Here we have 10 sheets that contain tellurium. For each one, the energy above the bulk, mean nearest-neighbour distance and layer spacing were calculated with vdW-DF-C09 in SIESTA 5.4.2.

```
crystal	form	energy above the bulk (J/m²)	mean nearest-neighbour distance (Å)	layer spacing (Å)
CoTe2	2 layers	0.939	2.5451	5.590
NbTeS	2 layers	0.538	2.5857	6.369
HfTeS	2 layers	0.417	2.6507	6.258
MoTe2	3 layers	0.453	2.7407	7.014
ZrTeSe	2 layers	0.448	2.7550	6.402
NiSb2Te4	2 layers	0.562	2.8629	13.315
ScSbTe2Se	3 layers	0.764	2.8895	9.960
InSbTe2Se	2 layers	0.461	2.9449	9.754
GeBi2Te4	2 layers	0.442	3.0450	13.776
Bi2Te3	2 layers	0.445	3.1122	10.245
```

Now compare the mean nearest-neighbour distance with the layer spacing. Crystals whose mean nearest-neighbour distance is larger mostly have a larger layer spacing too. This is a tendency, not a strict rule. InSbTe2Se and NiSb2Te4 break the pattern. The mean nearest-neighbour distance of InSbTe2Se is larger: 2.9449 Å against 2.8629 Å. But its layer spacing is smaller: 9.754 Å against 13.315 Å.